Here we give the change in volume per atom, distance to the site's neighbours and maximum gap near the Fermi level for 16 point defects in crystals that contain zinc. These are calculated values, obtained with PBEsol in VASP.

| crystal | crystal structure | defect | change in volume (%) | mean distance to neighbours (Å) | max. gap near the Fermi level (eV) |
|---|---|---|---|---|---|
| Zn5TeS4 | I-4m2 | 12.5% I | 5.58 | 2.9262 | 0.3 |
| ZnCdTe2 | P3m1 | 25% In | 1.95 | 2.8960 | 0.5 |
| Ba2ZnSb2 | Ibam | Cd-doped, cell of 30 atoms | 1.06 | 2.8643 | 0.3 |
| ZnCd3Te4 | P-43m | Ga-doped, cell of 32 atoms | 1.36 | 2.7555 | 0.5 |
| ZnCd3Se2S2 | R3m | 12.5% Cl | 1.95 | 2.7386 | 0.6 |
| ZnSe | P6_3mc | In-doped, cell of 36 atoms | 2.48 | 2.6807 | 1.0 |
| Zn2SeS | R3m | In-doped, cell of 28 atoms | 3.14 | 2.6595 | 1.0 |
| SrZn2P2 | P-3m1 | Au-doped, cell of 30 atoms | 0.39 | 2.5345 | 0.6 |
| ZnS | P6_3mc | Al-doped, +1.6% biaxial strain in the (0001) plane, cell of 32 atoms | 0.20 | 2.3022 | 2.0 |
| MgZnSn2O6 | R3 | In-doped, cell of 40 atoms | 0.08 | 2.1810 | 1.9 |
| Mg3ZnO4 | Pmm2 | 16.7% Li, +0.75% biaxial strain in the (010) plane | -1.66 | 2.0863 | 2.4 |
| MgZnSe2 | Cm | 12.5% N | -8.22 | 1.9912 | 1.7 |
| MgZnO2 | Pmn2_1 | 12.5% N, +1% biaxial strain in the (001) plane | 0.38 | 1.9835 | 1.1 |
| ZnAl2O4 | spinel | 12.5% Ga | 0.82 | 1.9274 | 3.7 |
| MgZn3O4 | P3m1 | Al-doped, −2% biaxial strain in the (0001) plane, cell of 32 atoms | 0.03 | 1.8032 | 1.1 |
| ZnSiN2 | R3m | 25% B | -5.41 | 1.4460 | 1.4 |

- Crystals with a larger distance to the site's neighbours tend to have a smaller maximum gap near the Fermi level, though not without exceptions.
- The trend has exceptions. Al-doped ZnS has a larger distance to the site's neighbours than Al-doped MgZn3O4 (2.3022 Å against 1.8032 Å), yet its maximum gap near the Fermi level, 2.0 eV, is larger than that of Al-doped MgZn3O4, 1.1 eV.
- The tendency fails for Mg3ZnO4 with 16.7% Li and ZnSiN2 with 25% B as well. Although Mg3ZnO4 with 16.7% Li is the one with the larger distance to the site's neighbours, at 2.0863 Å versus 1.4460 Å, its maximum gap near the Fermi level of 2.4 eV is larger than the 1.4 eV of ZnSiN2 with 25% B.
- Averaged over the 5 crystals that contain oxygen, the maximum gap near the Fermi level is 2.0 eV. For the remaining crystals the mean is 0.9 eV.